Band gap and refractive index of crystals of space group P-6m2 from calculation

Below are the calculated band gap and refractive index of 19 crystals of space group P-6m2. All values come from PBE calculations in VASP.

| crystal | band gap (eV) | long-wavelength refractive index |
|---|---|---|
| KCaCO3F | 4.3 | 1.55 |
| TiSiO4 | 3.8 | 1.61 |
| KCdCO3F | 1.7 | 1.67 |
| Cs6IClO2 | 1.6 | 1.81 |
| LiScO2 | 3.0 | 1.99 |
| AlGaIn2O6 | 1.6 | 2.07 |
| MgSc2SiO6 | 2.1 | 2.08 |
| RbCa4AsO3 | 1.3 | 2.09 |
| Tl3Br2Cl | 2.1 | 2.10 |
| ScGaIn2O6 | 1.7 | 2.16 |
| Y2MgS4 | 1.8 | 2.21 |
| Y2MgSe4 | 1.6 | 2.36 |
| La2Se2S | 1.3 | 2.43 |
| LuBe2N2Cl | 1.0 | 2.48 |
| YBe2N2Cl | 1.1 | 2.50 |
| Y2Te2S | 0.8 | 2.70 |
| LaBe2N2Cl | 1.5 | 2.71 |
| YHSe | 1.5 | 2.96 |
| WN2 | 1.1 | 3.72 |

The refractive index ranges from 1.55 for KCaCO3F to 3.72 for WN2. In general, the band gap is smaller where the refractive index is higher. The tendency fails for Tl3Br2Cl and Cs6IClO2. Although Tl3Br2Cl has the higher refractive index, 2.10 against 1.81, its band gap of 2.1 eV is larger than the 1.6 eV of Cs6IClO2. The same holds for Y2MgS4 relative to AlGaIn2O6: the refractive index is higher for Y2MgS4 (2.21 vs. 2.07), whereas the band gap is larger (1.8 eV vs. 1.6 eV). Crystals that contain nitrogen, 4 in this table, reach a mean refractive index of 2.85. The remaining crystals have a mean of 2.12.